**Summary of lattice parameter c and band gap in crystals of space group Cmm2**

For 7 crystals of space group Cmm2, lattice parameter c and band gap were calculated with r2SCAN+D3(BJ) in VASP and are tabulated below.

```
crystal     c (Å)  band gap (eV)
B2AsN        5.17           0.53
B2SbN        5.65           0.00
Mg3CdSe2S2   5.81           2.81
ZnSn2O3      4.67           0.78
Mg3HgSe2S2   5.82           1.99
Li2TeO3      4.11           2.80
B2PN         5.02           1.01
```

The band gap and the lattice parameter c show no clear relation in this table.